Calculated values of work function, surface energy, mean nearest-neighbour distance and density of states near the Fermi level are given below for 6 films that contain palladium. All were obtained with WC in SIESTA.

```
crystal        crystal structure   film  work function (eV)  surface energy (J/m²)  mean nearest-neighbour distance (Å)  DOS within 0.2 eV of the Fermi level (states/eV per atom)
PdS2(010)                   Pbca  8.4 Å               4.937                  0.698                               2.1639                                                      0.438
PdPtSiGe(100)             Pmn2_1  3.6 Å               4.837                  1.308                               2.4375                                                      0.561
PdSi(001)                   Pnma  9.3 Å               4.650                  1.879                               2.4292                                                      0.459
VPd3(100)                 I4/mmm  5.7 Å               4.518                  2.275                               2.6463                                                      1.114
TiPdSi2(010)              P2_1/m  5.3 Å               4.410                  1.652                               2.4404                                                      0.673
LiPd2Sb(110)             Heusler  4.5 Å               3.816                  0.906                               2.6535                                                      0.485
```

A higher density of states near the Fermi level mostly goes with a higher surface energy. An exception is seen for PdPtSiGe(100) and PdSi(001): PdPtSiGe(100) has the higher density of states near the Fermi level of the two (0.561 states/eV per atom against 0.459 states/eV per atom), yet its surface energy is lower (1.308 J/m² against 1.879 J/m²). The highest surface energy in the table is found for VPd3(100) (2.275 J/m²), the lowest for PdS2(010) (0.698 J/m²).